For 11 crystals that contain rhodium, densities of states near the Fermi level were computed. The method was PBEsol, and the program was FLEUR MaX-R8.1. The table shows the results. The crystal structures were relaxed beforehand with r2SCAN, a different method. The column for mean atomic mass is not a result of the calculations. It is taken from the formula.

| crystal | mean atomic mass (u) | DOS within 0.2 eV of the Fermi level (states/eV per atom) |
|---|---|---|
| Cr3Rh (Pm-3n) | 64.72 | 1.60 |
| AlRh (CsCl type) | 64.95 | 0.26 |
| LaRh3B2 (P6/mmm) | 78.21 | 0.55 |
| Al2RhIr (P4/mmm) | 87.27 | 0.28 |
| Al2PtRh (P4/mmm) | 87.99 | 0.40 |
| CuRh2Sn (Heusler) | 97.02 | 0.40 |
| NbRh (NiAs type) | 97.91 | 0.79 |
| NbRh (P4/mmm) | 97.91 | 0.83 |
| RhRu7 (P-6m2) | 101.30 | 0.83 |
| PtRhSi (half-Heusler) | 108.69 | 0.33 |
| RhIrMo6 (Pm-3) | 108.85 | 1.25 |

The density of states near the Fermi level is highest for Cr3Rh (1.60 states/eV per atom) and lowest for AlRh (0.26 states/eV per atom). Sorting by mean atomic mass gives no clear order in the density of states near the Fermi level. Split the table by whether the crystals contain aluminium. The 3 that do have a mean density of states near the Fermi level of 0.31 states/eV per atom. The others have a mean of 0.82 states/eV per atom. PtRhSi and RhIrMo6 almost match in mean atomic mass (108.69 u, 108.85 u). In density of states near the Fermi level they differ clearly (0.33 states/eV per atom, 1.25 states/eV per atom).